The table lists the density and volume per atom of 9 crystals of space group P-43m that contain antimony, calculated with revTPSS in VASP. The formula alone determines the mean atomic mass given in the table.

```
crystal      density (g/cm³)  mean atomic mass (u)  volume per atom (Å³)
Al4SbAs3               3.847                  56.8                 24.52
Nb4Fe4Sb3As            8.597                  86.3                 16.66
Ga3InSb4               5.542                 101.4                 30.38
In4Sb3P                5.431                 106.9                 32.70
GaIn3Sb4               5.586                 112.7                 33.49
Cu3SbS4                4.618                  55.1                 19.81
In4SbAs3               5.535                 100.7                 30.22
Nb4Fe4SbAs3            8.333                  78.5                 15.63
AlB3Sb4                5.452                  68.3                 20.81
```

Where the mean atomic mass is higher, the volume per atom is mostly larger too. Nb4Fe4Sb3As goes against this: its mean atomic mass is higher than that of Al4SbAs3 (86.3 u against 56.8 u), yet its volume per atom is smaller (16.66 Å³ against 24.52 Å³). Of all entries, GaIn3Sb4 has the largest volume per atom, at 33.49 Å³, and Nb4Fe4SbAs3 the smallest, at 15.63 Å³. The mean volume per atom is 31.70 Å³ among the 4 crystals that contain indium and 19.49 Å³ among the rest.